Crystals that contain tellurium: minimum direct gap, formation energy and density

Each row of the table is one of 15 crystals that contain tellurium, and the columns give its minimum direct gap, formation energy and density. The numbers were calculated in SIESTA 5.4.2 with vdW-DF-cx.

| crystal | minimum direct gap (eV) | formation energy (eV/atom) | density (g/cm³) |
|---|---|---|---|
| MgBe3Te2S2 (R3m) | 2.063 | -0.7344 | 3.746 |
| WTeSe (P6_3mc) | 1.319 | -0.2210 | 9.508 |
| WTeSe (P-3m1) | 1.304 | -0.2154 | 9.460 |
| Sc4GeTe7 (P-3m1) | 1.008 | -1.0528 | 5.522 |
| Be3HgTe2S2 (R3m) | 0.986 | -0.4226 | 5.347 |
| GeBi2Te4 (R-3m) | 0.569 | -0.2059 | 7.306 |
| WMo2Te4Se2 (P3m1) | 0.562 | -0.3021 | 7.926 |
| Ge2PbTe3 (Immm) | 0.547 | -0.2051 | 6.926 |
| Pb5Te2S3 (R-3m) | 0.520 | -0.5874 | 7.828 |
| GeSb2Te3Se (R3m) | 0.438 | -0.1515 | 6.140 |
| ScGe2SbTe5 (P3m1) | 0.379 | -0.4403 | 5.986 |
| Sc2SnTe4 (I-4m2) | 0.370 | -0.8776 | 5.556 |
| GaInTe2 (P-6m2) | 0.288 | -0.2985 | 5.532 |
| Bi3SbTe6 (R3m) | 0.237 | -0.2150 | 7.325 |
| InTe (R3m) | 0.211 | -0.2984 | 5.617 |

Sorting by formation energy does not put the crystals in any recognisable order of minimum direct gap. Averaging the minimum direct gap over the 3 crystals that contain sulfur gives 1.190 eV. The same average over the other crystals gives 0.603 eV. The largest minimum direct gap here is that of MgBe3Te2S2, 2.063 eV, and the smallest is that of InTe, 0.211 eV. A nearly equal formation energy does not mean a similar minimum direct gap. WTeSe (P-3m1) has -0.2154 eV/atom and 1.304 eV, Bi3SbTe6 has -0.2150 eV/atom and 0.237 eV.